# Crystals that contain zinc: elastic constant C44 and formation energy

We calculated the elastic constant C44 and formation energy of 15 crystals that contain zinc with PET-MAD-S 1.6, using UPET. The results are shown in the table below.

| crystal | C44 (GPa) | formation energy (eV/atom) |
|---|---|---|
| Li2ZnAl (Heusler) | 59.6 | -0.10 |
| ZnAl4Pd (R-3m) | 51.4 | -0.35 |
| ZnGeAsP (R3m) | 34.1 | -0.23 |
| Mg2Zn2HgSe5 (I-4m2) | 28.2 | -0.98 |
| Zn4TeSeS2 (P3m1) | 25.3 | -0.82 |
| ZnPb3Te4 (R-3m) | 20.3 | -0.43 |
| Zn5HgTe4Se2 (P3m1) | 19.1 | -0.57 |
| Zn2Au3 (R-3m) | 17.7 | -0.06 |
| LiZnPTe4 (I-4) | 16.5 | -0.33 |
| Mg3Zn3Te5Se (P3m1) | 13.7 | -0.84 |
| ZnCdHg4Te4S2 (P3m1) | 13.1 | -0.32 |
| ZrZn2AuPd4 (R-3m) | 11.8 | -0.53 |
| ScZn2Se3F (P-6m2) | 8.2 | -1.51 |
| ZnPb2Te3 (I4/mmm) | 6.3 | -0.37 |
| Mg2ZnTl (F-43m) | 0.3 | 0.11 |

It is natural to ask whether the formation energy and the elastic constant C44 are linked. For the crystals in this table, there is no clear sign that they are. Taking the mean formation energy over the 5 crystals that contain selenium gives -0.94 eV/atom. For the remaining crystals, the mean is -0.26 eV/atom. The formation energy spans a range from -1.51 eV/atom for ScZn2Se3F up to 0.11 eV/atom for Mg2ZnTl. These are the lowest and highest values in the table.